Table of density and volume per atom for crystals that contain phosphorus

LDA calculations in Quantum ESPRESSO give the density and volume per atom shown below for 7 crystals that contain phosphorus.

```
crystal,structure,density (g/cm³),volume per atom (Å³)
In4As3P,Pmm2,5.6,26.686
CrP,rock salt,5.3,12.905
Ga3BSbP3,Pmm2,4.8,18.983
AlIn3P4,P3m1,4.4,23.359
Al4SbAs2P,Pm,3.7,23.117
Al2InP3,Imm2,3.4,21.428
Ca4P2O,I4/mmm,2.8,20.348
```

- Of all entries, In4As3P has the highest density, at 5.6 g/cm³, and Ca4P2O the lowest, at 2.8 g/cm³.
- Here the volume per atom and the density are not clearly related.
- The density in g/cm³ is the mean atomic mass in u, divided by the volume per atom in Å³, times 1.6605.